### Computed formation energy, volume per atom and band gap of crystals that contain cadmium

This page collects 10 crystals that contain cadmium together with their formation energy, volume per atom and band gap, which we calculated with PBE using SIESTA.

| crystal | structure | formation energy (eV/atom) | volume per atom (Å³) | band gap (eV) |
|---|---|---|---|---|
| Cd3Cu | Cu3Au type | 0.074 | 18.6 | 0.00 |
| CdSn2S3 | P-3m1 | −0.580 | 23.8 | 0.29 |
| CdAs | zinc blende | 0.222 | 29.2 | 0.00 |
| SrCd3O4 | R-3m | −1.650 | 14.3 | 0.47 |
| ZnCdSnO3 | Pmm2 | −1.145 | 17.7 | 0.53 |
| CaZn2CdO4 | Pm | −1.711 | 14.3 | 1.00 |
| ZnCdHg4Te4S2 | P3m1 | −0.277 | 32.9 | 0.00 |
| CdHgSeS | P3m1 | −0.524 | 27.7 | 0.15 |
| YCd4BiO4 | P4/mmm | −1.202 | 19.2 | 0.00 |
| CdSiN2 | R3m | −0.210 | 12.7 | 0.00 |

CdAs shows the highest formation energy in this set, 0.222 eV/atom, and CaZn2CdO4 the lowest, −1.711 eV/atom. Crystals with a higher formation energy mostly have a smaller band gap, although the trend is not strict. One exception to this is CdHgSeS, which has a higher formation energy than YCd4BiO4 (−0.524 eV/atom against −1.202 eV/atom), yet its band gap of 0.15 eV is larger than the 0.00 eV of YCd4BiO4. For the 4 crystals that contain oxygen, the formation energy averages −1.427 eV/atom, whereas the other crystals come to −0.216 eV/atom on average.